**Comparing mean nearest-neighbour distance and band gap across films that contain indium**

The table below lists the mean nearest-neighbour distance and band gap of 21 films that contain indium, all calculated with PBEsol in VASP.

| crystal | crystal structure | film | mean nearest-neighbour distance (Å) | band gap (eV) |
|---|---|---|---|---|
| In3Sn2(100) | – | 8 Å, Sn at the surface | 3.065 | 0.0 |
| In3Ag2(0001) | P-3m1 | 5.8 Å | 2.862 | 0.0 |
| In5Bi2Sb3(110) | – | 12 Å, Bi at the surface | 2.823 | 0.5 |
| InSe(010) | Pnnm | 5.5 Å | 2.764 | 0.0 |
| Ga2In3Sb5(100) | C2 | 15.1 Å | 2.759 | 0.5 |
| In2AuSb2(001) | P2/c | 8.6 Å | 2.704 | 0.0 |
| Ga2InSb3(100) | Imm2 | 6.6 Å | 2.678 | 0.0 |
| InAuTe2(11-20) | P3m1 | 4.5 Å | 2.670 | 1.4 |
| AlIn4Sb3As2(010) | Cm | 6.7 Å | 2.630 | 0.2 |
| In2PBr(100) | Pmn2_1 | 8.3 Å | 2.608 | 0.5 |
| In5As3P2(110) | – | 11 Å, P at the surface | 2.582 | 0.7 |
| AlIn2As2P(010) | Imm2 | 6.2 Å | 2.518 | 0.5 |
| Ga2In3P5(100) | C2 | 13.5 Å | 2.422 | 1.1 |
| AlGaInP3(11-20) | P3m1 | 7.9 Å | 2.366 | 1.3 |
| YScInN3(110) | I4mm | 7.0 Å | 2.238 | 0.9 |
| Y2ScInN4(11-20) | R-3m | 8.4 Å | 2.218 | 0.6 |
| LiInO2(001) | I4_1/amd | 9.3 Å | 2.163 | 1.1 |
| InN(11-20) | wurtzite | 5.3 Å | 2.093 | 0.4 |
| InAgO2(11-20) | R-3m | 8.2 Å | 2.063 | 0.5 |
| Ga5InN6(10-10) | P31m | 9.7 Å | 1.913 | 1.5 |
| AlInO3(11-20) | R3m | 8.1 Å | 1.892 | 1.6 |

Crystals with a larger band gap mostly have a smaller mean nearest-neighbour distance. InAuTe2(11-20) and InN(11-20) depart from this pattern. The band gap is larger for InAuTe2(11-20) (1.4 eV) than for InN(11-20) (0.4 eV), yet the mean nearest-neighbour distance of InAuTe2(11-20), at 2.670 Å, is larger than the 2.093 Å found for InN(11-20).